## Crystals that contain tellurium: band gaps

We calculated the band gaps of 6 crystals that contain tellurium with r2SCAN+rVV10, using VASP 6.6.1, and the results are listed below. We did not relax the structures with the same method. They had already been relaxed with PBE+D3(BJ). The mean atomic mass in the table is not a calculated result. It follows directly from the formula.

| crystal | band gap (eV) | mean atomic mass (u) |
|---|---|---|
| Sb2As2Te3S3 (C2/m) | 0.3 | 87 |
| Al4Te3Se3 (P2/m) | 0.0 | 73 |
| WMoTeSe3 (Imm2) | 0.8 | 107 |
| TiMoTe2Se2 (P-6m2) | 0.0 | 93 |
| Mo4Te3Se5 (P3m1) | 0.4 | 97 |
| WMoTe2S2 (P3m1) | 0.2 | 100 |

Crystals with a larger band gap tend to have a higher mean atomic mass as well, though not in every case. Not every pair follows this. For Sb2As2Te3S3 the band gap is 0.3 eV and the mean atomic mass is 87 u. For TiMoTe2Se2 they are 0.0 eV and 93 u. So the larger band gap here comes with the lower mean atomic mass.

Whether all of these crystals can be made is not something these calculations answer. Some of them exist only on paper so far.